Calculated formation energy and volume per atom of crystals that contain dysprosium

The table lists the formation energy and volume per atom of 11 crystals that contain dysprosium, which we calculate with PBE in VASP 6.6.1. We take the mean atomic mass from the formula, so it does not depend on the calculations.

```
crystal               formation energy (eV/atom)  mean atomic mass (u)  volume per atom (Å³)
Dy4Ni13C4 (Cmmm)                           -0.35                  69.6                  12.9
Dy2Ti3Ni7 (P-3m1)                          -0.28                  73.3                  14.6
Dy5Fe2Rh12C10 (Fmmm)                       -0.02                  78.6                  12.8
Dy3Mn6Al2 (I-42m)                          -0.07                  79.2                  17.8
Dy2Ga8Co (P4/mmm)                          -0.49                  85.6                  18.2
Dy2Ni2Si (Fdd2)                            -0.65                  94.1                  17.9
DyCoGe (Pnma)                              -0.66                  98.0                  17.5
Dy4MnSe7 (Cm)                              -1.88                 104.8                  25.1
Dy4InNi2Ge4 (C2/m)                         -0.79                 106.6                  20.0
Dy2FeRh2Sn5 (Cmc2_1)                       -0.53                 118.0                  21.2
Dy5Ni2Bi (I4/mcm)                          -0.47                 142.4                  25.0
```

The highest formation energy belongs to Dy5Fe2Rh12C10, with -0.02 eV/atom. At the other end, the formation energy of Dy4MnSe7 is lowest, with -1.88 eV/atom. The data show a broad trend in which the formation energy is lower where the volume per atom is larger. The tendency does not hold for Dy5Ni2Bi and DyCoGe. With a volume per atom of 25.0 Å³, Dy5Ni2Bi exceeds DyCoGe (17.5 Å³) in this respect, but its formation energy of -0.47 eV/atom is higher than that of DyCoGe, which is -0.66 eV/atom. The formation energy separates Dy4MnSe7 (-1.88 eV/atom) clearly from Dy5Ni2Bi (-0.47 eV/atom), even though their values of volume per atom are nearly equal at 25.1 Å³ and 25.0 Å³.

Whether each of these crystals can actually be made lies outside what these calculations show, and some exist only on paper.